Calculated effective electron mass and mean nearest-neighbour distance of crystals of three elements

Listed below are 14 crystals of three elements, each with its effective electron mass and mean nearest-neighbour distance, all calculated with r2SCAN+rVV10 as implemented in VASP 6.6.1.

```
crystal                    electron mass (mₑ)  mean nearest-neighbour distance (Å)
Sb2Te2S (R3m)                            0.17                                2.903
ZnPbSe2 (Cm)                             0.18                                2.506
HgPbS2 (P3m1)                            0.21                                2.622
SnPbO3 (cubic perovskite)                0.27                                2.204
Ge2SeS (P2_1/c)                          0.27                                2.458
Mg2TeS (P-4m2)                           0.29                                2.556
GeSnS2 (P4mm)                            0.31                                2.586
GaBP2 (P-6m2)                            0.35                                2.078
MgSn5O6 (P4mm)                           0.37                                2.154
KZnF3 (cubic perovskite)                 0.45                                2.183
YClO (P4/nmm)                            0.52                                2.509
CrSiS3 (R-3)                             0.68                                2.206
PbHCl2 (P2_1/c)                          0.71                                1.981
CrHg2O4 (C2/c)                           0.74                                1.811
```

At the extremes of the table are Sb2Te2S, whose mean nearest-neighbour distance of 2.903 Å is the largest mean nearest-neighbour distance listed, and CrHg2O4, whose mean nearest-neighbour distance of 1.811 Å is the smallest mean nearest-neighbour distance. The table shows a broad inverse tendency: where the mean nearest-neighbour distance is larger, the effective electron mass is usually smaller. One departure concerns YClO and SnPbO3. With a mean nearest-neighbour distance of 2.509 Å, YClO exceeds SnPbO3 (2.204 Å), while its effective electron mass, at 0.52 mₑ, is larger than that of SnPbO3, at 0.27 mₑ. Although the mean nearest-neighbour distance of SnPbO3 (2.204 Å) is close to that of CrSiS3 (2.206 Å), their effective electron mass differs markedly: 0.27 mₑ against 0.68 mₑ.